### Lattice parameter c, Fermi velocity and density in crystals of space group P-4m2

For 6 crystals of space group P-4m2, the lattice parameter c, Fermi velocity and density given below were calculated with r2SCAN+rVV10, using VASP.

| crystal | c (Å) | mean Fermi velocity (×10⁵ m/s) | density (g/cm³) |
|---|---|---|---|
| HfTaC2 | 4.93 | 6.421 | 10.8 |
| FeCoSe2 | 5.40 | 3.833 | 6.3 |
| ZnFeSe2 | 5.51 | 2.349 | 5.2 |
| Cu2NF | 5.55 | 3.633 | 5.8 |
| ZrSiGe2 | 6.27 | 3.336 | 4.4 |
| GeSnPb2 | 6.54 | 6.731 | 7.2 |

The Fermi velocity is highest for GeSnPb2, at 6.731 ×10⁵ m/s, and lowest for ZnFeSe2, at 2.349 ×10⁵ m/s. Where the Fermi velocity is higher, the density is mostly higher too. Although ZrSiGe2 has a higher Fermi velocity than ZnFeSe2 (3.336 ×10⁵ m/s and 2.349 ×10⁵ m/s), its density of 4.4 g/cm³ is lower than the 5.2 g/cm³ of ZnFeSe2.